**Calculated effective hole mass and minimum direct gap for crystals that contain aluminium**

Listed below are 17 crystals that contain aluminium together with their effective hole mass and minimum direct gap, each obtained from a PBE calculation in SIESTA. The crystal structures were relaxed beforehand with PBEsol, a different method from the one used for the values here.

```
crystal	hole mass (mₑ)	minimum direct gap (eV)
AlGa2As2P (Cm)	0.2	1.489
Al2GaBN4 (Pm)	0.7	3.827
YAl2GaN4 (Pm)	2.2	2.772
NbAlPb2O6 (P4/mmm)	0.5	0.776
Al3GaO6 (R3)	1.8	4.920
AlGaIn2S6 (P-6m2)	1.0	0.401
BaZrAl2O6 (R32)	1.1	3.109
Al2Ga3InSb6 (Cm)	0.1	0.333
LaAl2BiO6 (R32)	1.8	2.770
Al5In3N8 (Cm)	0.6	1.814
Al5Ga2As7 (C2)	0.2	1.670
SrHfAl2O6 (I-42m)	1.0	3.287
AlGaO3 (Cm)	3.5	3.344
ScAlO3 (R3c)	1.1	4.870
Al3GaIn2N6 (Cm)	0.6	1.846
AlGa5N6 (Cm)	0.5	2.365
La2ScAlO6 (P4/mmm)	0.8	2.946
```

- The largest effective hole mass in the table belongs to AlGaO3 (3.5 mₑ). The smallest effective hole mass belongs to Al2Ga3InSb6 (0.1 mₑ).
- Taken as a whole, the table suggests that a larger minimum direct gap usually accompanies a larger effective hole mass.
- AlGaIn2S6 and AlGa5N6 illustrate an exception: the effective hole mass of AlGaIn2S6 (1.0 mₑ) is larger than that of AlGa5N6 (0.5 mₑ), but the minimum direct gap of AlGaIn2S6 (0.401 eV) is smaller than that of AlGa5N6 (2.365 eV).
- Another exception is found in LaAl2BiO6 and Al2GaBN4. Although LaAl2BiO6 has the larger effective hole mass, at 1.8 mₑ compared with 0.7 mₑ, its minimum direct gap is smaller, being 2.770 eV against 3.827 eV for Al2GaBN4.
- If the table is divided according to whether the crystals contain oxygen, the 8 that do have a mean effective hole mass of 1.4 mₑ and the rest 0.7 mₑ.